## Table of crystals of two elements: Poisson's ratio, isotopically pure lattice thermal conductivity at 300 K and effective electron mass

Below, the Poisson's ratio, isotopically pure lattice thermal conductivity at 300 K and effective electron mass of 6 crystals of two elements are shown. These values were obtained from r2SCAN calculations in the unnamed plane-wave code.

\begin{tabular}{lrrrr}
\hline
crystal & structure & Poisson's ratio & lattice thermal conductivity at 300 K, single isotopes (W/(m K)) & electron mass (mₑ) \\
\hline
SiO2 & P3\_221 & 0.084 & 7.1 & 0.496 \\
AlP & wurtzite & 0.266 & 96.7 & 0.322 \\
GeO2 & Pbcn & 0.262 & 29.7 & 0.245 \\
SnO2 & Pbcn & 0.302 & 28.7 & 0.207 \\
ZnS & wurtzite & 0.304 & 42.3 & 0.197 \\
CdSe & wurtzite & 0.368 & 8.5 & 0.098 \\
\hline
\end{tabular}

The Poisson's ratio and the effective electron mass tend to move in opposite directions. A higher Poisson's ratio is mostly found with a smaller effective electron mass. One exception is AlP compared with GeO2: AlP has the higher Poisson's ratio of the two (0.266 against 0.262), yet its effective electron mass is larger (0.322 mₑ against 0.245 mₑ). The effective electron mass ranges from 0.098 mₑ for CdSe to 0.496 mₑ for SiO2.